## Defect formation energy, density of states near the Fermi level, maximum shift of a host atom and maximum atomic spin moment of iron vacancies

What this table holds is the defect formation energy, density of states near the Fermi level, maximum shift of a host atom and maximum atomic spin moment of 8 iron vacancies. None of it is measured: every value comes from PBEsol calculations run in Quantum ESPRESSO 7.5.

| crystal | crystal structure | defect | defect formation energy (eV) | DOS within 0.4 eV of the Fermi level (states/eV per atom) | max. shift of a host atom (Å) | max. spin moment of an atom (μB) |
|---|---|---|---|---|---|---|
| FeCo | Cmmm | Fe vacancy, cell of 31 atoms | 1.93 | 0.904 | 0.070 | 2.682 |
| FeNi6Pt | P4/mmm | Fe vacancy, cell of 31 atoms | 2.06 | 1.235 | 0.035 | 2.817 |
| AlFe3Co2 | P4/mmm | Fe vacancy (8-fold site), cell of 23 atoms | 1.69 | 0.795 | 0.069 | 2.721 |
| FeAgO2 | R-3m | Fe vacancy, cell of 27 atoms | 1.82 | 0.564 | 0.160 | 1.246 |
| FePd3 | Cu3Au type | Fe vacancy, cell of 31 atoms | 1.44 | 0.940 | 0.003 | 3.309 |
| FePt3 | Cu3Au type | Fe vacancy, cell of 31 atoms | 1.05 | 0.933 | 0.010 | 3.301 |
| Mn3Fe5 | Im-3m | Fe vacancy (next to 2 Fe and 6 Mn), cell of 31 atoms | 2.30 | 1.374 | 0.071 | 2.189 |
| Fe3Pt | Cu3Au type | Fe vacancy, cell of 31 atoms | 1.70 | 1.091 | 0.070 | 2.795 |

- On the whole, the larger the maximum atomic spin moment, the smaller the maximum shift of a host atom, as a rule rather than without fail.
- Compare the Fe vacancy in Fe3Pt with the Fe vacancy in AlFe3Co2. The maximum atomic spin moment is larger for the Fe vacancy in Fe3Pt (2.795 μB against 2.721 μB), but the maximum shift of a host atom of the Fe vacancy in Fe3Pt is larger (0.070 Å against 0.069 Å).
- Of all the crystals here, the maximum shift of a host atom is largest for the Fe vacancy in FeAgO2 (0.160 Å) and smallest for the Fe vacancy in FePd3 (0.003 Å).

The defects here are neutral, and their energies are for atoms exchanged with the pure elements.